This table gives calculated density and volume per atom for 11 crystals of space group Pmm2. The calculations used MACE-MPA-0 and were run in MACE. The mean atomic mass is not a calculated result. It follows from the formula.

```
crystal      density (g/cm³)  mean atomic mass (u)  volume per atom (Å³)
BeSiCO                  2.91                    16                 9.277
Ca2ZrTiO6               3.66                    32                14.311
Ga4AsP3                 4.31                    56                21.524
LiAgGeO3                4.72                    39                13.799
Ga2SbAs                 5.23                    84                26.670
La4Mn3FeSi4             5.92                    74                20.755
Al4Co2RhRu              7.06                    54                12.635
Pb2SeS                  7.51                   131                29.037
HfTa3Se7O               7.61                   108                23.475
FeCoNiPd                9.28                    70                12.518
AlNi6Bi                 9.67                    74                12.629
```

Crystals with a higher mean atomic mass tend to have a larger volume per atom as well. The tendency does not hold for FeCoNiPd and Ca2ZrTiO6. With 70 u, FeCoNiPd has a higher mean atomic mass than Ca2ZrTiO6 (32 u), while its volume per atom, 12.518 Å³, is smaller than that of Ca2ZrTiO6 (14.311 Å³). The range of volume per atom runs from 9.277 Å³ for BeSiCO up to 29.037 Å³ for Pb2SeS.